Here are 8 crystals that contain tin with their minimum direct gap and volume per atom. These values come from PBEsol calculations run in VASP. Only the mean atomic mass is not a result of the calculations, since it is just the formula weight divided by the number of atoms.

| crystal | structure | minimum direct gap (eV) | mean atomic mass (u) | volume per atom (Å³) |
|---|---|---|---|---|
| Ge3Sn2Te2Se3 | R3m | 0.2 | 94.74 | 25.393 |
| HfSnO4 | F-43m | 3.8 | 60.20 | 29.349 |
| La2ZnSnO6 | P4/mmm | 1.7 | 55.79 | 12.854 |
| SrTiSnPbO6 | P4mm | 2.6 | 55.74 | 12.811 |
| Ba3Ti2SnO9 | Amm2 | 2.7 | 51.36 | 13.217 |
| CaSnF6 | Fm-3m | 5.6 | 34.10 | 18.756 |
| Si5SnC6 | R3 | 2.5 | 27.60 | 11.161 |
| Si5SnC6 | Pm | 1.1 | 27.60 | 11.184 |

If you sort by volume per atom, HfSnO4 comes out on top with 29.349 Å³ and Si5SnC6 (R3) at the bottom with 11.161 Å³. There is a general tendency for the mean atomic mass to be higher when the volume per atom is larger, but it is a tendency, not a strict rule. Compare CaSnF6 with La2ZnSnO6. Although CaSnF6 has the larger volume per atom, 18.756 Å³ against 12.854 Å³, its mean atomic mass of 34.10 u is lower than that of La2ZnSnO6, 55.79 u.